The table below lists the minimum direct gaps of 13 crystals with the rock-salt structure, as calculated with LDA in FLEUR. These calculations start from structures relaxed in a preceding step with PBEsol. While the other values are calculated, the mean atomic mass is simply obtained from the chemical formula.

```json
[
  {"crystal": "KCl", "minimum direct gap (eV)": 4.813, "mean atomic mass (u)": 37.3},
  {"crystal": "KI", "minimum direct gap (eV)": 3.676, "mean atomic mass (u)": 83.0},
  {"crystal": "NaF", "minimum direct gap (eV)": 5.961, "mean atomic mass (u)": 21.0},
  {"crystal": "MgS", "minimum direct gap (eV)": 3.595, "mean atomic mass (u)": 28.2},
  {"crystal": "LiI", "minimum direct gap (eV)": 4.270, "mean atomic mass (u)": 66.9},
  {"crystal": "BaTe", "minimum direct gap (eV)": 1.783, "mean atomic mass (u)": 132.5},
  {"crystal": "SrO", "minimum direct gap (eV)": 3.221, "mean atomic mass (u)": 51.8},
  {"crystal": "AlN", "minimum direct gap (eV)": 5.737, "mean atomic mass (u)": 20.5},
  {"crystal": "NaBr", "minimum direct gap (eV)": 3.841, "mean atomic mass (u)": 51.4},
  {"crystal": "CsI", "minimum direct gap (eV)": 3.665, "mean atomic mass (u)": 129.9},
  {"crystal": "BaSe", "minimum direct gap (eV)": 1.985, "mean atomic mass (u)": 108.2},
  {"crystal": "PbTe", "minimum direct gap (eV)": 0.618, "mean atomic mass (u)": 167.4},
  {"crystal": "SrTe", "minimum direct gap (eV)": 2.295, "mean atomic mass (u)": 107.6}
]
```

Among all entries, NaF shows the largest minimum direct gap and PbTe the smallest minimum direct gap, with values of 5.961 eV and 0.618 eV respectively. Comparing the columns shows that a smaller minimum direct gap mostly accompanies a higher mean atomic mass, even if the pattern has exceptions. The comparison between LiI and MgS departs from this pattern, since LiI has the higher mean atomic mass, 66.9 u against 28.2 u, while its minimum direct gap is larger, 4.270 eV against 3.595 eV.